Crystals that contain phosphorus: density and band gap

The table covers 7 crystals that contain phosphorus. Its columns give the density and band gap, computed with LDA in the unnamed code.

| crystal | density (g/cm³) | band gap (eV) |
|---|---|---|
| WP2 (Cmc2_1) | 9.53 | 0.0 |
| P3N5 (C2/c) | 2.78 | 3.5 |
| WP (Pnma) | 12.68 | 0.0 |
| Ir2P (antifluorite) | 16.53 | 0.0 |
| GaP (wurtzite) | 4.27 | 1.3 |
| NbP (I4_1md) | 6.71 | 0.0 |
| ZrP2 (Pnma) | 5.31 | 0.0 |

On the whole, a crystal with a higher density has a smaller band gap. This is a tendency, not a law. Ir2P has the highest density in the table, at 16.53 g/cm³. P3N5 has the lowest density, at 2.78 g/cm³.

As a rule, LDA underestimates band gaps compared with measurement.